## Calculated values: electronic permittivity, band gap, minimum optical phonon frequency and lattice parameter a of crystals of space group R-3 that contain oxygen

Below are 15 crystals of space group R-3 that contain oxygen with their electronic permittivity, band gap, minimum optical phonon frequency and lattice parameter a. The values come from calculations with PBE, run in VASP.

| crystal | electronic relative permittivity | band gap (eV) | min. optical phonon at Γ (cm⁻¹) | a (Å) |
|---|---|---|---|---|
| La2WO6 | 3.88 | 3.0 | 64.86 | 6.42 |
| TaSn2BiO6 | 7.65 | 2.0 | -49.71 | 6.23 |
| La2TiPbO6 | 6.17 | 2.2 | 68.09 | 6.13 |
| La2TiZnO6 | 5.59 | 3.1 | -41.67 | 5.68 |
| Li8PbO6 | 3.73 | 2.3 | 162.27 | 5.59 |
| Ti2SnPbO6 | 6.18 | 2.0 | 24.73 | 5.56 |
| Li8ZrO6 | 3.42 | 4.9 | 186.70 | 5.51 |
| Li8TiO6 | 3.76 | 3.3 | 195.22 | 5.39 |
| CdTiO3 | 5.70 | 2.9 | 104.79 | 5.30 |
| Sc3GaO6 | 4.51 | 4.1 | 159.65 | 5.30 |
| MgTiO3 | 4.70 | 3.6 | 215.59 | 5.10 |
| ScAlO3 | 4.15 | 4.4 | 223.59 | 5.09 |
| Na2MgC2O6 | 2.47 | 4.4 | 90.64 | 4.99 |
| CaSnB2O6 | 3.29 | 3.7 | 164.42 | 4.92 |
| MgCdC2O6 | 3.07 | 3.5 | 132.01 | 4.85 |

TaSn2BiO6 has the highest electronic permittivity in the table, 7.65. Na2MgC2O6 has the lowest electronic permittivity, 2.47. Most pairs of crystals follow one pattern. The one with the larger band gap has the lower electronic permittivity. Compare MgTiO3 and Li8PbO6. The band gap is larger for MgTiO3 (3.6 eV) than for Li8PbO6 (2.3 eV). The electronic permittivity is higher for MgTiO3 (4.70) than for Li8PbO6 (3.73).

A negative entry in this table is an imaginary frequency. Such a frequency shows that this form of the structure is not stable. These calculations do not tell whether each crystal can be made. Some of them exist only on paper.